# Calculated mean nearest-neighbour distance and formation energy for crystals of space group Cm that contain carbon

Each row of the table is one of 7 crystals of space group Cm that contain carbon. The columns hold mean nearest-neighbour distance and formation energy, and these were computed in CP2K 2026.2 with rev-vdW-DF2.

| crystal | mean nearest-neighbour distance (Å) | formation energy (eV/atom) |
|---|---|---|
| Si6GeSn2C3 | 2.0848 | 0.40 |
| Si6GeSn3C2 | 2.1900 | 0.38 |
| Si8GeC3 | 1.9606 | 0.37 |
| Si6Ge2Sn3C | 2.3451 | 0.33 |
| Si6Ge3Sn2C | 2.3050 | 0.29 |
| TaWCN | 2.1834 | -0.80 |
| Ta2Nb2WMoC3N3 | 2.1788 | -0.81 |

Put the mean nearest-neighbour distance column next to the formation energy column and no pattern appears. In this set there is no clear link between them. A useful pair is Si6GeSn3C2 and Ta2Nb2WMoC3N3. Their mean nearest-neighbour distance is almost equal (2.1900 Å and 2.1788 Å), but the formation energy is 0.38 eV/atom for Si6GeSn3C2 and -0.81 eV/atom for Ta2Nb2WMoC3N3. Si6Ge2Sn3C has the largest mean nearest-neighbour distance in the table, 2.3451 Å. At the other end, Si8GeC3 has the smallest mean nearest-neighbour distance, 1.9606 Å.